This entry collects maximum atomic spin moments for 11 crystals that contain germanium. The values come from r2SCAN calculations carried out in GPAW 26.7.0. The mean atomic mass is not a calculated result but follows directly from the formula.

```
crystal             mean atomic mass (u)  max. spin moment of an atom (μB)
VWGe4 (F222)                          88                               1.0
MnCu2GeTe4 (I-42m)                    96                               4.2
Co3NiSiGe (Pm)                        56                               1.2
CrGe2SeS2 (Immm)                      57                               3.5
MnCrCo2Ge2 (P-3m1)                    62                               3.4
Co2GeO4 (spinel)                      36                               2.6
GeNi2O4 (spinel)                      36                               1.7
Mn2Cu4SiGeS8 (Pm)                     45                               4.2
CrGe2S3 (Immm)                        49                               3.5
Co2ReGe (Heusler)                     94                               1.6
CdCo2Ge (Heusler)                     76                               0.9
```

The mean atomic mass of Co3NiSiGe, 56 u, is close to that of CrGe2SeS2, 57 u. Their maximum atomic spin moment, however, is quite different, at 1.2 μB and 3.5 μB. In this table there is no clear relation between the mean atomic mass and the maximum atomic spin moment. Splitting the table, the 3 crystals that contain manganese give a mean maximum atomic spin moment of 3.9 μB, while the others give 2.0 μB.